For 6 crystals with the rock-salt structure, this entry gives lattice parameter a and density as obtained from AM05 calculations in VASP. Unlike the other columns, the mean atomic mass requires no calculation beyond the formula.

```
crystal  mean atomic mass (u)  a (Å)  density (g/cm³)
SiC                      20.0   4.03             4.07
PtRh                    149.0   5.09            15.04
HfC                      95.3   4.60            13.01
YSb                     105.3   6.12             6.10
LaS                      85.5   5.81             5.80
NiO                      37.3   4.09             7.25
```

The lattice parameter a and the mean atomic mass mostly rise together in this table. Compared with PtRh, YSb has a larger lattice parameter a, 6.12 Å against 5.09 Å. Even so, its mean atomic mass of 105.3 u is lower than that of PtRh, 149.0 u. The lattice parameter a ranges from 4.03 Å for SiC to 6.12 Å for YSb.